### Calculated electron affinity, ionisation energy and minimum direct gap for sheets that contain iodine

Listed here are 11 sheets that contain iodine with their electron affinity, ionisation energy and minimum direct gap, as calculated with HSE06@PBE in GPAW 26.7.0. Before these calculations I relaxed the crystal structures with a different method, PBE+D3(BJ).

| crystal | form | electron affinity (eV) | ionisation energy (eV) | minimum direct gap (eV) |
|---|---|---|---|---|
| Cd2AsI | single layer | 3.6 | 4.61 | 1.00 |
| PbI2 | 4 layers | 3.6 | 6.54 | 2.90 |
| MgPb3I8 | single layer | 3.3 | 6.62 | 3.41 |
| Li4I2O | single layer | 1.2 | 6.66 | 5.69 |
| MgZnI4 | 2 layers | 3.9 | 6.73 | 3.18 |
| CaPb3I8 | 2 layers | 3.4 | 6.78 | 3.55 |
| BiI3 | 3 layers | 3.7 | 6.79 | 3.08 |
| YBiI6 | 2 layers | 3.2 | 7.05 | 3.86 |
| LaIO | 2 layers | 1.9 | 7.11 | 5.18 |
| SrPbI2Br2 | 2 layers | 3.6 | 7.12 | 3.77 |
| SI2O6 | 2 layers | 5.0 | 8.13 | 3.29 |

Where one crystal has a larger electron affinity than another, its minimum direct gap is usually smaller. The tendency does not hold for SI2O6 and Cd2AsI: with 5.0 eV the electron affinity of SI2O6 is larger than the 3.6 eV of Cd2AsI, while the minimum direct gap of SI2O6, 3.29 eV, is larger than that of Cd2AsI, 1.00 eV. MgZnI4 and PbI2 depart from the tendency as well. Although MgZnI4 has the larger electron affinity of the two (3.9 eV versus 3.6 eV), its minimum direct gap (3.18 eV) is larger than that of PbI2 (2.90 eV). Of the crystals listed, SI2O6 has the largest electron affinity, 5.0 eV, and Li4I2O the smallest, 1.2 eV.